Computed mean nearest-neighbour distance, shear modulus and elastic constant C44 of selected crystals of three elements

The mean nearest-neighbour distance, shear modulus and elastic constant C44 given here for 6 crystals of three elements are calculated values (r2SCAN+D3(BJ), the unnamed code).

| crystal | mean nearest-neighbour distance (Å) | shear modulus (GPa) | C44 (GPa) |
|---|---|---|---|
| Zn3CdS4 (P-43m) | 2.36 | 28.7 | 40.4 |
| Zn3CdSe4 (P-43m) | 2.47 | 24.7 | 34.2 |
| PtSnS4 (P3m1) | 2.47 | 26.6 | 10.8 |
| ZrTeSe (P-3m1) | 2.78 | 20.8 | 12.1 |
| Bi2Sb2S3 (R-3m) | 2.81 | 20.8 | 23.3 |
| Na6CdBr8 (Fm-3m) | 2.87 | 12.7 | 10.2 |

The highest elastic constant C44 in the table is found for Zn3CdS4, with 40.4 GPa. The lowest elastic constant C44 is that of Na6CdBr8, with 10.2 GPa. With some exceptions, the crystals with a higher elastic constant C44 are those with a smaller mean nearest-neighbour distance. One deviation concerns Bi2Sb2S3 and PtSnS4: with 23.3 GPa against 10.8 GPa, Bi2Sb2S3 has the higher elastic constant C44, yet its mean nearest-neighbour distance, 2.81 Å, is larger than the 2.47 Å of PtSnS4. The 3 crystals that contain cadmium have a mean elastic constant C44 of 28.3 GPa, compared with 15.4 GPa for the others.